**Crystals of space group Cmcm that contain oxygen: mean nearest-neighbour distance and density**

The table below lists the mean nearest-neighbour distance and density of 10 crystals of space group Cmcm that contain oxygen, calculated with SevenNet-l3i5 in SevenNet 0.13.0. I added the mean atomic mass for comparison. It comes from the formula, not from the calculations.

| crystal | mean atomic mass (u) | mean nearest-neighbour distance (Å) | density (g/cm³) |
|---|---|---|---|
| SrZrO3 | 45.4 | 2.2182 | 5.237 |
| MgTi2O5 | 25.0 | 1.9032 | 3.552 |
| MgMn2O4 | 28.3 | 1.9828 | 4.645 |
| MgV2O4 | 27.2 | 2.0353 | 4.423 |
| Ga2O3 | 37.5 | 1.9678 | 6.436 |
| MgZr2O5 | 35.8 | 2.0528 | 4.264 |
| Cu2O | 47.7 | 1.8743 | 5.962 |
| MgFe2O4 | 28.6 | 2.0237 | 4.686 |
| MgNb2O5 | 36.3 | 1.9574 | 4.744 |
| MgHf2O5 | 57.7 | 2.0262 | 7.107 |

As a rule, a higher density goes with a higher mean atomic mass in this table, with some exceptions. This does not hold for MgMn2O4 and MgZr2O5. Although MgMn2O4 has a higher density, 4.645 g/cm³ against 4.264 g/cm³, its mean atomic mass of 28.3 u is lower than the 35.8 u of MgZr2O5. Although the atoms of MgZr2O5 are heavier than those of MgMn2O4, MgZr2O5 has the lower density. The reason is the volume per atom, which is 13.96 Å³ for MgZr2O5 and 10.12 Å³ for MgMn2O4. The density ranges from 3.552 g/cm³ for MgTi2O5 to 7.107 g/cm³ for MgHf2O5.